**Calculated defect formation energy, outward shift of the neighbours, density of states near the Fermi level and maximum shift of a host atom of point defects in crystals that contain titanium**

For 6 point defects in crystals that contain titanium, the defect formation energy, outward shift of the neighbours, density of states near the Fermi level and maximum shift of a host atom were computed with r2SCAN. The program used was the unnamed code. The table summarises the results.

| crystal | crystal structure | defect | defect formation energy (eV) | mean outward shift of neighbours (Å) | DOS within 0.4 eV of the Fermi level (states/eV per atom) | max. shift of a host atom (Å) |
|---|---|---|---|---|---|---|
| Ti2NbAl9 | C2/m | Ti vacancy, cell of 35 atoms | 2.65 | -0.010 | 0.34 | 0.1 |
| TiNbGe4 | F222 | Nb vacancy, cell of 35 atoms | 2.72 | -0.068 | 0.36 | 0.2 |
| HfTi3CN3 | R3m | N vacancy (site 3 of 3), +4.5% biaxial strain in the (0001) plane, cell of 31 atoms | 3.22 | 0.053 | 0.37 | 0.1 |
| HfTi7Si8 | Pm | Si vacancy (site 8 of 8), cell of 31 atoms | 2.69 | -0.021 | 0.49 | 0.2 |
| Ti3TaSi3Ge | Pmm2 | Si-on-Ti antisite (site 3 of 3), cell of 32 atoms | 1.66 | 0.041 | 0.50 | 0.4 |
| TiCoSi | P-62m | Co-on-Si antisite (next to 6 Co and 3 Ti), cell of 27 atoms | 2.24 | -0.062 | 0.68 | 0.3 |

When we compare density of states near the Fermi level and maximum shift of a host atom, we find that the two tend to rise together: a higher density of states near the Fermi level mostly goes with a larger maximum shift of a host atom. The tendency does not hold for every pair. Compare the N vacancy in HfTi3CN3 and the Nb vacancy in TiNbGe4: the N vacancy in HfTi3CN3 has the higher density of states near the Fermi level (0.37 states/eV per atom against 0.36 states/eV per atom), while its maximum shift of a host atom is smaller (0.1 Å against 0.2 Å). Of the crystals in the table, the Co-on-Si antisite in TiCoSi has the highest density of states near the Fermi level, 0.68 states/eV per atom, and the Ti vacancy in Ti2NbAl9 has the lowest, 0.34 states/eV per atom. Of the crystals in the table, 3 contain silicon. Their mean density of states near the Fermi level is 0.56 states/eV per atom, whereas the remaining crystals have a mean of 0.36 states/eV per atom.